# Calculated bulk modulus, lattice parameter b and lattice parameter a for crystals of space group P2/m that contain sulfur

The bulk modulus, lattice parameter b and lattice parameter a of 6 crystals of space group P2/m that contain sulfur were calculated with PBE, using the unnamed code, and are collected in the table.

| crystal | bulk modulus (GPa) | b (Å) | a (Å) |
|---|---|---|---|
| Ge4Te2SeS | 53.89 | 4.0953 | 7.07 |
| Pb4TeSeS2 | 46.95 | 4.3855 | 7.60 |
| Sn4Te2SeS | 45.25 | 4.3741 | 7.55 |
| Cd4Te2SeS | 54.60 | 4.1235 | 7.16 |
| Pb4Te2SeS | 43.50 | 4.4818 | 7.76 |
| Pb4TeSeSO | 36.98 | 4.3413 | 7.34 |

The ranking by lattice parameter b coincides with the ranking by lattice parameter a for every crystal in the table.